**Crystals of space group I-42m compared by formation energy, volume per atom and band gap**

Below are 14 crystals of space group I-42m. Their formation energy, volume per atom and band gap were calculated using LDA as implemented in CP2K. Unlike the other columns, the mean atomic mass comes straight from the formula rather than from the calculations.

\begin{tabular}{lrrrr}
\hline
crystal & formation energy (eV/atom) & mean atomic mass (u) & volume per atom (Å³) & band gap (eV) \\
\hline
AlGaIn2Sb4 & -0.1317 & 101.67 & 30.805 & 0.179 \\
Ag2HgSiTe4 & -0.0419 & 119.35 & 30.175 & 0.000 \\
NaAg2SbTe4 & -0.1020 & 108.86 & 33.623 & 0.000 \\
KAg2AsO4 & -1.1076 & 49.22 & 14.300 & 0.000 \\
KAg2SbTe4 & -0.1340 & 110.87 & 34.600 & 0.178 \\
Ga4AsP3 & -0.4007 & 55.84 & 20.299 & 1.299 \\
Al2GaInP4 & -0.4765 & 45.30 & 21.014 & 1.520 \\
Zn2AlAgS4 & -0.9022 & 49.23 & 19.428 & 1.790 \\
Al2CuAgTe4 & -0.3057 & 91.97 & 27.874 & 0.592 \\
Al4AsP3 & -0.6005 & 34.47 & 20.552 & 1.339 \\
MgCu2SiSe4 & -0.5063 & 61.92 & 21.271 & 0.725 \\
Mg2AlAgS4 & -1.1570 & 38.96 & 21.286 & 2.156 \\
ScTi2AgO6 & -2.9007 & 34.46 & 10.342 & 1.467 \\
In4AsP3 & -0.2159 & 78.39 & 25.548 & 0.272 \\
\hline
\end{tabular}

The formation energy generally follows the volume per atom: where one is larger, the other is usually higher. The tendency does not hold for Mg2AlAgS4 against Ga4AsP3: the volume per atom is larger for Mg2AlAgS4 (21.286 Å³ against 20.299 Å³), whereas its formation energy is lower (−1.1570 eV/atom against −0.4007 eV/atom). Down the group the volume per atom goes up and down: Al4AsP3 20.552 Å³, Ga4AsP3 20.299 Å³, In4AsP3 25.548 Å³. Of these crystals, KAg2SbTe4 has the largest volume per atom, at 34.600 Å³, whilst ScTi2AgO6 has the smallest volume per atom, at 10.342 Å³.